### Table of band gap and density for crystals that contain carbon

The band gap and density in this table were calculated for 14 crystals that contain carbon with rVV10. The calculations were run in the unnamed plane-wave code.

\begin{tabular}{lrr}
\hline
crystal & band gap (eV) & density (g/cm³) \\
\hline
SiH9C3Cl (P2\_1/m) & 5.61 & 1.210 \\
H4CN2O (P2\_1/c) & 4.39 & 1.407 \\
H4SeCN2 (P-42\_1m) & 3.11 & 1.864 \\
H2C7O6 (P-1) & 1.81 & 1.995 \\
H2C6S2I2O (P-1) & 0.00 & 3.117 \\
GeSiC2 (P-6m2) & 1.53 & 3.291 \\
Se2C (Pbcn) & 1.70 & 3.293 \\
HgH4C3NCl2 (P-1) & 2.52 & 3.556 \\
Si3GeSn2C6 (P-62m) & 0.89 & 3.769 \\
Si6GeSn2PbC6 (Pm) & 0.00 & 4.881 \\
GeSnC2 (P-6m2) & 0.57 & 4.897 \\
Sn2C3 (R3m) & 0.00 & 6.108 \\
TaSiSnC (P3m1) & 0.00 & 8.245 \\
TaWCN (Pmm2) & 0.00 & 14.744 \\
\hline
\end{tabular}

Taken as a whole, the table shows a tendency for the density to be lower in crystals whose band gap is larger. Si3GeSn2C6 goes against this trend. Its band gap is larger than that of H2C6S2I2O, 0.89 eV against 0.00 eV. Yet its density is higher, 3.769 g/cm³ against 3.117 g/cm³. For the 6 crystals in the table that contain hydrogen, the mean band gap comes to 2.91 eV. The remaining crystals have a mean of 0.59 eV.